## Table of band gap and effective electron mass: crystals of four elements

The table below lists the band gap and effective electron mass of 7 crystals of four elements, calculated at the PBE level with CP2K. The mean atomic mass is not a calculated result: it follows directly from the chemical formula.

```
crystal	structure	band gap (eV)	mean atomic mass (u)	electron mass (mₑ)
Sc2GeSe3S	Imm2	0.47	62	0.4
NaLiCo2O4	P2/m	0.83	26	1.6
HfTi2Ge3O9	P4/mmm	1.02	42	0.3
Rb2SnPbBr6	P4/mmm	1.04	98	0.2
Ca2TiSnO6	I4/m	2.77	34	0.6
MgScGaO4	R3m	3.06	29	0.4
LuAl2GaO6	R3	3.85	39	0.4
```

For effective electron mass, the extremes are NaLiCo2O4 at 1.6 mₑ and Rb2SnPbBr6 at 0.2 mₑ, the former being the largest and the latter the smallest in the table. There is a general tendency for the effective electron mass to be smaller where the mean atomic mass is higher. Compare Sc2GeSe3S with HfTi2Ge3O9: mean atomic mass 62 u against 42 u, effective electron mass 0.4 mₑ against 0.3 mₑ. Here the higher mean atomic mass comes with a larger effective electron mass, contrary to the tendency.